The table lists the minimum direct gaps of 6 crystals that contain copper, calculated with PBEsol in GPAW 26.7.0. All calculations use structures relaxed beforehand with HSE06. Unlike the other columns, the mean atomic mass requires no calculation beyond the formula.

```json
[
  {"crystal": "CdCuAgSiTe4 (I-4)", "minimum direct gap (eV)": 0.21, "mean atomic mass (u)": 103},
  {"crystal": "Cu2HgSiTeSeS2 (Cm)", "minimum direct gap (eV)": 0.27, "mean atomic mass (u)": 78},
  {"crystal": "Al2CuAuSe4 (I-4)", "minimum direct gap (eV)": 0.47, "mean atomic mass (u)": 79},
  {"crystal": "CdCu2SiS4 (Pmn2_1)", "minimum direct gap (eV)": 0.88, "mean atomic mass (u)": 49},
  {"crystal": "VCuO3 (R-3)", "minimum direct gap (eV)": 0.90, "mean atomic mass (u)": 32},
  {"crystal": "ZnCu2SiS4 (Pmn2_1)", "minimum direct gap (eV)": 1.20, "mean atomic mass (u)": 44}
]
```

Ranking the crystals by mean atomic mass and by minimum direct gap gives broadly opposite orders, with a higher mean atomic mass usually meaning a smaller minimum direct gap. The tendency does not hold between Al2CuAuSe4 and Cu2HgSiTeSeS2: the mean atomic mass is 79 u for Al2CuAuSe4 and 78 u for Cu2HgSiTeSeS2, but the minimum direct gap is 0.47 eV for Al2CuAuSe4 and 0.27 eV for Cu2HgSiTeSeS2, so Al2CuAuSe4 has the larger minimum direct gap. ZnCu2SiS4 has the largest minimum direct gap in the table, at 1.20 eV, and CdCuAgSiTe4 the smallest, at 0.21 eV.